Table of net spin moment per atom, degree of spin polarisation near the Fermi level and lattice parameter a: crystals of space group Pmmm that contain platinum

We calculated the net spin moment per atom, degree of spin polarisation near the Fermi level and lattice parameter a of 9 crystals of space group Pmmm that contain platinum with r2SCAN, using VASP. The results are collected in the table.

| crystal | net moment per atom (μB) | degree of spin polarisation (%) | a (Å) |
|---|---|---|---|
| Co2NiPt | 1.25 | 64 | 2.59 |
| Fe2NiPt | 1.77 | 57 | 2.66 |
| MnCoPdPt | 1.69 | 54 | 3.64 |
| FeCoPdPt | 1.50 | 43 | 3.70 |
| Mn2Zn4FePt | 1.23 | 40 | 2.78 |
| MnFeNi4Pt2 | 1.35 | 32 | 3.66 |
| Fe2CoNi3Pt2 | 1.42 | 28 | 3.64 |
| CoPdPtW | 0.49 | 17 | 3.75 |
| CoPdPtRu | 1.27 | 7 | 3.79 |

- No crystal in the table exceeds the lattice parameter a of CoPdPtRu, which is 3.79 Å, and none falls below that of Co2NiPt, which is 2.59 Å.
- Crystals with a larger lattice parameter a mostly have a lower degree of spin polarisation near the Fermi level.
- Compare FeCoPdPt with Fe2CoNi3Pt2. The lattice parameter a of FeCoPdPt is larger (3.70 Å against 3.64 Å), while its degree of spin polarisation near the Fermi level is higher (43 % against 28 %), contrary to the tendency.